**Calculated ionisation energy, electron affinity and minimum direct gap of films with (100) faces that contain oxygen**

This table gives ionisation energy, electron affinity and minimum direct gap for 9 films with (100) faces that contain oxygen. Calculations done in SIESTA at the WC level. Structures were relaxed beforehand with a different method, PBE.

| crystal | crystal structure | film | ionisation energy (eV) | electron affinity (eV) | minimum direct gap (eV) |
|---|---|---|---|---|---|
| HfO2(100) | P4_2/nmc | 5.4 Å | 4.64 | 2.02 | 2.62 |
| Al2O3(100) | C2/m | 5.8 Å | 7.14 | 3.00 | 4.17 |
| Sr2TiSnO6(100) | I4/m | 5.7 Å | 5.20 | 2.21 | 3.05 |
| ZrHfO4(100) | P2_1 | 5.1 Å | 7.21 | 3.79 | 3.47 |
| LaNbSi2O8(100) | I-4m2 | 3.5 Å | 6.63 | 5.49 | 1.14 |
| LaAlO3(100) | I4/mcm | 8.1 Å | 6.07 | 2.32 | 3.80 |
| SiGeO4(100) | Cmmm | 15.3 Å | 7.96 | 5.63 | 2.33 |
| LaClO(100) | P4/nmm | 10.3 Å | 5.56 | 1.48 | 4.27 |
| ZrO2(100) | P4_2/nmc | 7.2 Å | 6.00 | 2.52 | 3.52 |

Where the electron affinity is larger, the ionisation energy is mostly higher as well. HfO2(100) is an exception with respect to LaClO(100). Its electron affinity is larger (2.02 eV against 1.48 eV), but its ionisation energy is lower (4.64 eV against 5.56 eV). The ionisation energy of SiGeO4(100) is the highest here, 7.96 eV. That of HfO2(100) is the lowest, 4.64 eV.